### Computed gap between filled and empty levels and maximum atomic spin moment, point defects in crystals that contain phosphorus

This table holds gap between filled and empty levels and maximum atomic spin moment of 9 point defects in crystals that contain phosphorus, each computed with HSE06@PBE using GPAW. Geometries come from an earlier relaxation with PBE+D3(BJ).

| crystal | crystal structure | defect | gap between filled and empty levels (eV) | max. spin moment of an atom (μB) |
|---|---|---|---|---|
| SnP2O6 | R3 | 12.5% Si | 2.072 | 0.141 |
| AsPN2F4 | Cm | O-doped, cell of 24 atoms | 1.859 | 0.210 |
| AlPS4 | P222 | F-doped, cell of 24 atoms | 1.558 | 0.201 |
| Al2PBrCl2 | P2/m | Zr-doped, cell of 24 atoms | 1.086 | 0.504 |
| AlB3P2N2 | Cm | B vacancy (site 1 of 3), cell of 31 atoms | 0.941 | 0.216 |
| PI3 | R-3 | F interstitial, cell of 33 atoms | 0.907 | 0.122 |
| SiPBr | Ima2 | Te-doped, cell of 30 atoms | 0.868 | 0.176 |
| GaBPN | P-6m2 | C-doped, cell of 36 atoms | 0.651 | 0.217 |
| Pd3P2S8 | P-3m1 | 11.1% In | 0.627 | 0.167 |

Of all entries, SnP2O6 with 12.5% Si has the largest gap between filled and empty levels at 2.072 eV, while Pd3P2S8 with 11.1% In has the smallest at 0.627 eV. Across these entries the maximum atomic spin moment and the gap between filled and empty levels vary without a clear pattern between them.